In this exercise we look at 9 crystals of three elements. Their effective hole mass and minimum direct gap were calculated with vdW-DF-cx, using SIESTA 5.4.2, and are listed in the table. Before these calculations, the structures had been relaxed with another method, PBE+D3(BJ). Mean atomic masses come straight from the formula, not from the calculations.

| crystal | hole mass (mₑ) | minimum direct gap (eV) | mean atomic mass (u) |
|---|---|---|---|
| Ga3SeS2 (C2/m) | 0.323 | 1.260 | 58.71 |
| WMo3S8 (Imm2) | 0.671 | 1.551 | 60.68 |
| ZrHfS4 (P2/m) | 0.624 | 0.834 | 66.33 |
| W3MoS8 (Imm2) | 0.646 | 1.585 | 75.33 |
| Hf3Se2S4 (Cm) | 0.302 | 0.916 | 91.29 |
| ScSbI6 (R3) | 0.947 | 2.128 | 116.01 |
| SbAsI6 (R3) | 0.861 | 1.869 | 119.76 |
| WTeSe (P-6m2) | 0.613 | 0.640 | 130.14 |
| CdPbTe2 (R3m) | 0.386 | 0.876 | 143.70 |

Of all the crystals listed, ScSbI6 has the largest minimum direct gap (2.128 eV) and WTeSe the smallest (0.640 eV). On the whole, the minimum direct gap is larger where the effective hole mass is larger. The tendency does not hold for ZrHfS4 and Ga3SeS2: ZrHfS4 has the larger effective hole mass, 0.624 mₑ against 0.323 mₑ, but a smaller minimum direct gap, 0.834 eV against 1.260 eV. Grouping the crystals helps here: the 3 that contain selenium have a mean minimum direct gap of 0.939 eV, the rest a mean of 1.474 eV.